We calculated electron affinity, ionisation energy and surface energy for 10 films with (11-20) faces with r2SCAN in VASP, and the results are collected in the table below.

| crystal | crystal structure | film | electron affinity (eV) | ionisation energy (eV) | surface energy (J/m²) |
|---|---|---|---|---|---|
| CaClF(11-20) | P6_3/mmc | 9.8 Å | 1.0 | 6.8 | 0.7 |
| LaAlO3(11-20) | R-3c | 10.7 Å | 2.2 | 6.4 | 1.5 |
| MgS(11-20) | wurtzite | 6.0 Å | 2.6 | 6.4 | 0.7 |
| MgZn2Cd2Te5(11-20) | R3m | 4.5 Å | 3.0 | 5.8 | 0.2 |
| In5P3N2(11-20) | R3m | 3.9 Å | 3.8 | 5.6 | 0.5 |
| InB3Sb2P2(11-20) | R3m | 3.7 Å | 4.0 | 5.2 | 0.5 |
| InBSb2(11-20) | P3m1 | 4.0 Å | 4.2 | 5.1 | 0.2 |
| SiC2(11-20) | P3m1 | 8.8 Å | 4.9 | 5.0 | 2.3 |
| Pb2TeS(11-20) | R-3m | 6.7 Å | 4.4 | 4.5 | 0.5 |
| HfSiC2(11-20) | R3m | 9.8 Å | 2.8 | 3.8 | 1.5 |

Sorting by electron affinity mostly sorts by ionisation energy in reverse: crystals with a larger electron affinity generally show a lower ionisation energy. InB3Sb2P2(11-20) and HfSiC2(11-20) are a case where it does not hold. InB3Sb2P2(11-20) has 4.0 eV for electron affinity and HfSiC2(11-20) has 2.8 eV, yet the ionisation energy of InB3Sb2P2(11-20) is higher, at 5.2 eV against 3.8 eV.